## Computed minimum direct gap and volume per atom, crystals of three elements

The table gives minimum direct gap and volume per atom for 11 crystals of three elements, calculated with PW91 in SIESTA 5.4.2. The mean atomic mass comes from the formula, not from the calculations.

| crystal | structure | minimum direct gap (eV) | mean atomic mass (u) | volume per atom (Å³) |
|---|---|---|---|---|
| CdPdP4 | Pc | 0.3 | 57.1 | 18.951 |
| HgPdP4 | Pc | 0.4 | 71.8 | 19.053 |
| Cd2SeS | R3m | 0.7 | 84.0 | 27.912 |
| AlIn4P5 | I-4 | 0.9 | 64.1 | 25.562 |
| MgCd2Te3 | P3m1 | 1.1 | 105.3 | 35.151 |
| MgCdTe2 | R3m | 1.3 | 98.0 | 35.578 |
| WGeO5 | I4mm | 1.8 | 48.1 | 16.762 |
| Y2InN3 | P-3m1 | 1.9 | 55.8 | 14.251 |
| BC2N | P222_1 | 2.2 | 12.2 | 6.007 |
| LuVO4 | I4_1/a | 2.5 | 48.3 | 11.648 |
| Si2CN4 | Aea2 | 4.2 | 17.7 | 13.537 |

Crystals with a higher mean atomic mass mostly have a larger volume per atom as well. HgPdP4 goes against this. Its mean atomic mass is higher than that of AlIn4P5 (71.8 u against 64.1 u), yet its volume per atom is smaller (19.053 Å³ against 25.562 Å³).